### Computed lattice parameter a and density across a set of crystals with the cubic Laves structure

Listed here are 14 crystals with the cubic Laves structure together with their lattice parameter a and density, which were obtained from r2SCAN+rVV10 calculations in VASP. The mean atomic mass is not a calculated result but follows directly from the chemical formula.

```
crystal	a (Å)	density (g/cm³)	mean atomic mass (u)
KBi2	9.49	7.10	152
ScNi2	6.83	6.76	54
ZrV2	7.32	6.55	64
SrPd2	7.83	8.31	100
CaRh2	7.49	7.79	82
ZrMo2	7.58	8.62	94
CaIr2	7.52	13.24	142
CsBi2	9.72	7.98	184
RbBi2	9.59	7.59	168
NaBi2	9.34	7.19	147
ZrCr2	7.08	7.31	65
EuPd2	7.72	10.53	122
BaPd2	7.97	9.19	117
CaPd2	7.65	7.51	84
```

At the upper end of the range of lattice parameter a lies CsBi2 with 9.72 Å, and at the lower end ScNi2 with 6.83 Å. Crystals with a larger lattice parameter a tend to have a higher mean atomic mass as well. Compared with CaIr2, SrPd2 has a larger lattice parameter a (7.83 Å vs. 7.52 Å) and still a lower mean atomic mass (100 u vs. 142 u), contrary to the trend. Close agreement in lattice parameter a between CaRh2 (7.49 Å) and CaIr2 (7.52 Å) is not matched by their mean atomic mass, which is 82 u and 142 u.